# Numerical experiment: distance to the site's neighbours, maximum gap near the Fermi level and change in volume per atom of point defects in crystals that contain silicon

The table lists the distance to the site's neighbours, maximum gap near the Fermi level and change in volume per atom of 7 point defects in crystals that contain silicon, all calculated with PBEsol in the unnamed plane-wave code.

| crystal | crystal structure | defect | mean distance to neighbours (Å) | max. gap near the Fermi level (eV) | change in volume (%) |
|---|---|---|---|---|---|
| Si7Ge | Cm | 2.38% Al | 2.4277 | 0.39 | 0.53 |
| Si3Ge | P3m1 | Al-doped, cell of 36 atoms | 2.4325 | 0.25 | 0.63 |
| Si3N4 | P6_3/m | C-doped, cell of 28 atoms | 1.8029 | 3.04 | 1.31 |
| ZrHfSi2O8 | Cm | Nb-doped, cell of 36 atoms | 2.0375 | 3.17 | 3.37 |
| In2Si2O7 | C2/m | 12.5% Nb | 1.8489 | 2.56 | 3.55 |
| SiO2 | rutile | 25% Se | 1.9769 | 2.14 | 11.75 |
| Al2SiGeO7 | Cm | 14.3% F | 1.6126 | 3.20 | 30.71 |

The maximum gap near the Fermi level and the distance to the site's neighbours broadly run against each other: crystals whose maximum gap near the Fermi level is larger mostly have a smaller distance to the site's neighbours. The tendency fails for Nb-doped ZrHfSi2O8 relative to In2Si2O7 with 12.5% Nb: the maximum gap near the Fermi level is larger for Nb-doped ZrHfSi2O8 (3.17 eV, as against 2.56 eV), whereas the distance to the site's neighbours is larger (2.0375 Å, as against 1.8489 Å).